Table of density of states near the Fermi level and degree of spin polarisation near the Fermi level for crystals that contain iron

revPBE calculations in Quantum ESPRESSO 7.5 supply the density of states near the Fermi level and degree of spin polarisation near the Fermi level for the 14 crystals that contain iron of this table. The geometries used here had been relaxed with PBE. The column of mean atomic mass is taken from the formula of each crystal.

| crystal | mean atomic mass (u) | DOS within 0.2 eV of the Fermi level (states/eV per atom) | degree of spin polarisation (%) |
|---|---|---|---|
| La2FeBiO6 (P-6m2) | 63.9 | 0.285 | 3 |
| VFe2Sn (Heusler) | 70.3 | 1.061 | 58 |
| CaNbFePbO6 (F-43m) | 49.2 | 0.561 | 39 |
| FeCoMo4B4 (P4/m) | 54.2 | 0.556 | 14 |
| FeCo2Te4 (C2/m) | 97.7 | 0.732 | 21 |
| ZrFePd (Imma) | 84.5 | 1.081 | 40 |
| CaFeO2 (P4/mmm) | 32.0 | 0.449 | 64 |
| TiFe2BiO6 (R3) | 46.5 | 0.727 | 24 |
| FeIrBi2O6 (P4mm) | 76.2 | 0.402 | 45 |
| ScFePd (Imma) | 69.1 | 0.887 | 42 |
| SrCaNbFeO6 (F-43m) | 37.2 | 0.423 | 99 |
| Ba2TaFeO6 (P4/mmm) | 60.7 | 0.222 | 62 |
| NbFePb2O6 (P4/mmm) | 65.9 | 0.240 | 49 |
| Fe3Ge (Cu3Au type) | 60.0 | 0.761 | 24 |

In this table, the density of states near the Fermi level and the degree of spin polarisation near the Fermi level show no clear relation. The 3 crystals that contain calcium have a mean degree of spin polarisation near the Fermi level of 67 %. The others average 35 %.